Each of the 9 crystals that contain niobium in the table was calculated with PBE using SIESTA, and the columns give their mean nearest-neighbour distance, Fermi velocity and formation energy.

| crystal | mean nearest-neighbour distance (Å) | mean Fermi velocity (×10⁵ m/s) | formation energy (eV/atom) |
|---|---|---|---|
| TaNbCN (P4/mmm) | 2.22 | 8.15 | -0.8969 |
| TiNbC2 (P4/mmm) | 2.20 | 6.33 | -0.8182 |
| TiNbSiC (R3m) | 2.30 | 4.08 | -0.6264 |
| NbRh (P4/mmm) | 2.80 | 5.90 | -0.4300 |
| NbCoRu2 (P4/mmm) | 2.70 | 3.65 | -0.1304 |
| TiNbMo2 (Heusler) | 2.77 | 4.86 | -0.0966 |
| Nb2CuRu (I4/mmm) | 2.78 | 4.27 | -0.0392 |
| ZrNbMo2 (Heusler) | 2.84 | 5.24 | -0.0221 |
| NbAg (Cmmm) | 2.74 | 5.34 | 0.2534 |

Of the crystals listed, ZrNbMo2 has the largest mean nearest-neighbour distance, 2.84 Å, and TiNbC2 the smallest, 2.20 Å. If the crystals are compared in pairs, the one with the higher formation energy mostly has the larger mean nearest-neighbour distance too. The trend does not hold for NbAg and NbRh. With 0.2534 eV/atom, NbAg has the higher formation energy (against -0.4300 eV/atom for NbRh), but its mean nearest-neighbour distance is smaller: 2.74 Å against 2.80 Å.